### The minimum direct gaps of crystals that contain oxygen as calculated

I used Quantum ESPRESSO 7.5 with LDA to calculate the minimum direct gaps of 11 crystals that contain oxygen. The table collects the results. Before the calculations, the crystal structures had been relaxed with r2SCAN. The column with the mean atomic mass is taken from the formula, not from the calculations.

| crystal | mean atomic mass (u) | minimum direct gap (eV) |
|---|---|---|
| Cs2K3LiTeO2 (P-4m2) | 61.1 | 0.5 |
| LaHfNO2 (Pmma) | 72.7 | 1.3 |
| HfWO5 (I4mm) | 63.2 | 1.5 |
| BaPdO3 (P6_3/mmc) | 58.3 | 1.6 |
| SnO2 (I4_1/amd) | 50.2 | 1.9 |
| BaCaTi2O6 (Amm2) | 36.9 | 2.3 |
| Ta2O5 (Pbam) | 63.1 | 3.0 |
| Ca2OF2 (Cmmm) | 26.8 | 3.1 |
| CaO (rock salt) | 28.0 | 3.9 |
| HfSi2O6 (C222) | 36.7 | 5.0 |
| SiO2 (P6_222) | 20.0 | 5.7 |

As a rule, the minimum direct gap falls as the mean atomic mass rises in this table, though not in every case. I note HfWO5 and Cs2K3LiTeO2 as one departure from the rule. The mean atomic mass of HfWO5 (63.2 u) is higher than that of Cs2K3LiTeO2 (61.1 u), and still its minimum direct gap, 1.5 eV, is larger than 0.5 eV. The same break occurs between Ta2O5 and BaPdO3, too. In my data Ta2O5 has a mean atomic mass of 63.1 u and BaPdO3 one of 58.3 u, so the mean atomic mass of Ta2O5 is higher. Even so, the minimum direct gap of Ta2O5 comes out at 3.0 eV, which is larger than the 1.6 eV of BaPdO3. The minimum direct gap ranges from 0.5 eV for Cs2K3LiTeO2 to 5.7 eV for SiO2.

Whether all of these crystals can actually be made is not settled by calculations like these, and some exist only on paper.